# Computed densities of states near the Fermi level of crystals of space group R-3m

This table collects calculated values of densities of states near the Fermi level for 14 crystals of space group R-3m. The calculations used LDA as implemented in Quantum ESPRESSO. A separate relaxation with PBEsol supplied the crystal structures. The mean atomic mass in the table comes from the chemical formula, not from the calculations.

```
crystal	mean atomic mass (u)	DOS within 0.2 eV of the Fermi level (states/eV per atom)
ScTiH4	16	0.339
ZrVC2	42	0.437
Zr2CN	52	0.253
FeCo	57	1.522
ZrTaC2	74	0.286
FeNi2Pt	92	1.049
TaWC2	97	0.372
Ag	108	0.279
In	115	0.516
Pb2IN	139	0.147
CdPbTe2	144	0.157
AgAu	152	0.273
AuSn	158	0.414
PtIr	194	1.340
```

At 1.522 states/eV per atom, the density of states near the Fermi level of FeCo is the highest in the table. At the other end stands Pb2IN, with 0.147 states/eV per atom. No clear trend links the mean atomic mass to the density of states near the Fermi level here.